**Calculated ionisation energy and minimum direct gap for sheets that contain selenium**

The table below lists the ionisation energy and minimum direct gap of 12 sheets that contain selenium, all calculated with PBE+rVV10L in VASP. The geometries came from an earlier relaxation with PBE+D3(BJ).

```
crystal	form	ionisation energy (eV)	minimum direct gap (eV)
Sn3Se4S2	2 layers	6.02	0.750
Sb2Se3	single layer	5.19	0.833
PtSnSe4	2 layers	5.37	0.707
As2Se3	single layer	5.16	0.911
HfSe2	4 layers	5.45	1.371
Bi2TeSe2	parallel, Se over Te	5.52	0.706
PtSe2	parallel, Se over Pt	5.17	1.082
ZrSe2	4 layers	5.49	1.007
SrSbSe3	2 layers	5.97	1.591
GaSe	2 layers	5.51	1.525
SnSe2	single layer	5.98	1.110
GaInSe2	2 layers	5.57	1.233
```

SrSbSe3 gave the largest minimum direct gap of all the crystals listed (1.591 eV), and Bi2TeSe2 gave the smallest minimum direct gap (0.706 eV). Comparing the minimum direct gap with the ionisation energy gave no clear pattern for the crystals in the table. Averaged over the 3 crystals that contain tin, the minimum direct gap was 0.856 eV. For the other crystals, the mean was 1.140 eV.